Data on effective electron mass and minimum direct gap for crystals of space group R3m

Using VASP at the rev-vdW-DF2 level, we calculated the effective electron mass and minimum direct gap of 6 crystals of space group R3m. The table summarizes the results. Prior relaxation of the structures used PBEsol. The column of mean atomic mass is derived from the formula alone.

<table>
<tr><th>crystal</th><th>mean atomic mass (u)</th><th>electron mass (mₑ)</th><th>minimum direct gap (eV)</th></tr>
<tr><td>HfTiPb2O6</td><td>73.7</td><td>1.209</td><td>2.76</td></tr>
<tr><td>ZnPbS2</td><td>84.2</td><td>0.475</td><td>1.56</td></tr>
<tr><td>ZnPbSe2</td><td>107.6</td><td>0.433</td><td>1.35</td></tr>
<tr><td>ZnPbTe2</td><td>131.9</td><td>0.376</td><td>1.44</td></tr>
<tr><td>Ga2CS</td><td>45.9</td><td>0.319</td><td>1.09</td></tr>
<tr><td>Ge2SnN4</td><td>45.7</td><td>0.147</td><td>1.00</td></tr>
</table>

The largest effective electron mass belongs to HfTiPb2O6 (1.209 mₑ), the smallest to Ge2SnN4 (0.147 mₑ). Crystals with a larger effective electron mass tend to have a larger minimum direct gap as well.

The trend does not hold for ZnPbSe2 and ZnPbTe2. Although the effective electron mass of ZnPbSe2 is larger (0.433 mₑ versus 0.376 mₑ), its minimum direct gap, 1.35 eV, is smaller than that of ZnPbTe2, 1.44 eV. The effective electron mass drops steadily as one element descends its group: ZnPbS2 0.475 mₑ, ZnPbSe2 0.433 mₑ, ZnPbTe2 0.376 mₑ.